Listed below are 14 films that contain yttrium, each with its density of states near the Fermi level, mean nearest-neighbour distance and surface energy as calculated with PBEsol in the unnamed plane-wave code.

| crystal | crystal structure | film | DOS within 0.2 eV of the Fermi level (states/eV per atom) | mean nearest-neighbour distance (Å) | surface energy (J/m²) |
|---|---|---|---|---|---|
| YScSb(100) | P4/nmm | 8.6 Å | 1.22 | 3.0103 | 1.305 |
| Y2Mn2AlSb(010) | Amm2 | 7.9 Å | 0.85 | 2.6244 | 1.215 |
| YNi2Si2(100) | I4/mmm | 3.9 Å | 0.77 | 2.3338 | 1.974 |
| YCu2(100) | Imma | 6.4 Å | 0.75 | 2.5718 | 1.510 |
| Y2AlRe2Sb(010) | Amm2 | 6.3 Å | 0.73 | 2.6585 | 1.877 |
| YRu2Si2(100) | I4/mmm | 8.3 Å | 0.71 | 2.4866 | 2.467 |
| YNbN2(11-20) | P6_3/mmc | 4.7 Å | 0.60 | 2.0549 | 2.589 |
| YNi(001) | Pnma | 5.4 Å | 0.58 | 2.5217 | 1.362 |
| YRh2Ge2(100) | I4/mmm | 6.1 Å | 0.58 | 2.5265 | 1.853 |
| YSe(001) | rock salt | 11.4 Å | 0.51 | 2.8452 | 0.527 |
| YNi2B2C(100) | I4/mmm | 5.3 Å | 0.51 | 1.8195 | 2.458 |
| YBi(110) | rock salt | 6.6 Å | 0.50 | 3.0726 | 1.114 |
| Y2CO(10-10) | R-3m | 5.0 Å | 0.38 | 2.2180 | 2.031 |
| Y4HfN5(110) | I4/m | 10.7 Å | 0.19 | 2.2558 | 1.845 |

As a rule, the mean nearest-neighbour distance tends to be smaller where the surface energy is higher. One exception is Y2AlRe2Sb(010): its surface energy is higher than that of YNi(001) (1.877 J/m² against 1.362 J/m²), yet its mean nearest-neighbour distance, 2.6585 Å, is larger than that of YNi(001), 2.5217 Å. YRu2Si2(100) and YNi2B2C(100) have nearly the same surface energy (2.467 J/m² and 2.458 J/m²) but clearly different mean nearest-neighbour distances (2.4866 Å and 1.8195 Å).